### Crystals of space group P3m1 that contain carbon: lattice parameter a and formation energy

The following table collects lattice parameter a and formation energy for 10 crystals of space group P3m1 that contain carbon. These are calculated values, obtained with rev-vdW-DF2 using VASP.

| crystal | a (Å) | formation energy (eV/atom) |
|---|---|---|
| Zr4Ge3Pb4C5 | 3.78 | 0.6040 |
| TaSiC2 | 3.23 | -0.0190 |
| SiGeSn3C3 | 3.27 | 0.4286 |
| Si6GeC5 | 3.06 | -0.0737 |
| Ta4Ge3Pb4C5 | 3.62 | 0.8166 |
| Si7SnC4 | 3.14 | 0.1283 |
| Hf2Si6Ge3C5 | 3.26 | 0.0532 |
| Si5SnPbC5 | 3.12 | -0.1021 |
| Nb4Ge3Pb4C5 | 3.63 | 0.7733 |
| Ta2Si3GeC4 | 3.10 | 0.0067 |

If we compare the formation energy with the lattice parameter a, we see a general tendency for a higher formation energy to come with a larger lattice parameter a. The tendency is not without exceptions. Compare Ta4Ge3Pb4C5 with Zr4Ge3Pb4C5: the formation energy of Ta4Ge3Pb4C5, 0.8166 eV/atom, is higher than the 0.6040 eV/atom of Zr4Ge3Pb4C5, and yet the lattice parameter a of Ta4Ge3Pb4C5, 3.62 Å, is smaller than that of Zr4Ge3Pb4C5, 3.78 Å. The lattice parameter a ranges from 3.06 Å for Si6GeC5 to 3.78 Å for Zr4Ge3Pb4C5. Among the crystals, 7 contain silicon. Their mean lattice parameter a is 3.17 Å, against 3.68 Å for the other crystals.